## Films with (100) faces: surface energy, work function and mean nearest-neighbour distance

Using PBE as implemented in Quantum ESPRESSO, the surface energy, work function and mean nearest-neighbour distance were calculated for 12 films with (100) faces. The results are shown below.

```
crystal,crystal structure,film,surface energy (J/m²),work function (eV),mean nearest-neighbour distance (Å)
TiTa2W3(100),P2/m,5.6 Å,3.125,3.849,2.6147
VNi2(100),Immm,3.8 Å,2.568,4.501,2.3793
Fe2Ru(100),Fmmm,7.2 Å,2.533,4.051,2.4220
FeCoNi(100),I4mm,6.2 Å,2.342,4.337,2.4054
Fe2CoNi(100),I-4m2,7.0 Å,2.337,4.402,2.4434
NbAl2Ni(100),I-4m2,3.8 Å,1.723,3.939,2.5381
WO2(100),rutile,7.5 Å,1.556,6.062,1.9538
TiGa3(100),I4/mmm,7.6 Å,1.422,4.372,2.7089
Cu5Pd(100),C2/m,19.0 Å,1.402,4.754,2.5597
LiSc2Ga2(100),P4/mbm,13.7 Å,1.364,3.483,2.7237
MgHg2(100),I4/mmm,3.9 Å,0.435,3.812,2.9530
Ba3SrBi2(100),Immm,8.0 Å,0.400,2.579,3.6000
```

Looking down the surface energy column, the largest value belongs to TiTa2W3(100) (3.125 J/m²) and the smallest to Ba3SrBi2(100) (0.400 J/m²). If we order the crystals by mean nearest-neighbour distance, the surface energy mostly falls along the list.

Check TiTa2W3(100) and WO2(100) for yourself. TiTa2W3(100) has the larger mean nearest-neighbour distance (2.6147 Å, against 1.9538 Å for WO2(100)), yet its surface energy (3.125 J/m²) is higher than that of WO2(100) (1.556 J/m²). Averaged over the 3 crystals that contain iron, the surface energy is 2.404 J/m², against 1.555 J/m² for the remaining crystals.